### Table of minimum direct gaps for crystals that contain arsenic

For 10 crystals that contain arsenic, the minimum direct gaps were calculated with PBEsol, using SIESTA, and the results are collected in the following table. All structures were first relaxed with PBE, and the calculations were then performed on them. The mean atomic mass follows from the formula and is therefore not a calculated result.

| crystal | structure | minimum direct gap (eV) | mean atomic mass (u) |
|---|---|---|---|
| FeAs2 | Pnnm | 0.374 | 68.6 |
| AlGa3In4As2P6 | Pm | 0.198 | 64.4 |
| Ga4As3P | R3m | 0.475 | 66.8 |
| Al3B2As3P2 | R3m | 0.763 | 38.9 |
| Al5As4P | R3m | 1.950 | 46.6 |
| Ga5As4P | R3m | 0.426 | 67.9 |
| HgAs2O6 | P-31m | 1.115 | 49.6 |
| GaAsO4 | P3_121 | 2.965 | 34.8 |
| Y2TaAsO8 | Cm | 3.009 | 46.8 |
| GaAlAs2 | P3m1 | 0.756 | 61.6 |

- A tendency can be seen in the table: a higher mean atomic mass mostly comes with a smaller minimum direct gap.
- Not every pair follows this pattern. For Ga5As4P the mean atomic mass is 67.9 u and for AlGa3In4As2P6 it is 64.4 u, so Ga5As4P has the higher mean atomic mass, yet the minimum direct gap of Ga5As4P, 0.426 eV, is larger than the 0.198 eV of AlGa3In4As2P6.
- The minimum direct gap is largest for Y2TaAsO8, at 3.009 eV, and smallest for AlGa3In4As2P6, at 0.198 eV.
- Separating the 3 crystals that contain oxygen from the others gives mean minimum direct gaps of 2.363 eV and 0.706 eV, respectively.